The maximum atomic spin moment and formation energy of crystals that contain chromium

This section collects the maximum atomic spin moment and formation energy of 9 crystals that contain chromium. Every value was obtained from PBE calculations carried out in VASP.

```
crystal              max. spin moment of an atom (μB)  formation energy (eV/atom)
Rb4CrPtF12 (R-3m)                                 1.9                       −2.46
TiCrCN (Cm)                                       1.9                       −0.76
Nb4CrGe3 (I4/mcm)                                 2.0                       −0.40
Cr3FeCo3B7 (Cmcm)                                 1.7                       −0.33
Cr2Ni21B6 (Fm-3m)                                 2.6                       −0.21
CrCo2GeC (Cmcm)                                   1.7                        0.01
Ti11Cr2In3 (Pmm2)                                 2.0                        0.01
YCrCo4 (Immm)                                     1.6                        0.02
Cr2AuPb2 (I4_1/amd)                               3.7                        0.44
```

The maximum atomic spin moment ranges from 1.6 μB for YCrCo4 to 3.7 μB for Cr2AuPb2. No clear relation between the maximum atomic spin moment and the formation energy is apparent in this table. The 3 crystals that contain cobalt have a mean maximum atomic spin moment of 1.7 μB, while the mean for the remaining crystals is 2.4 μB.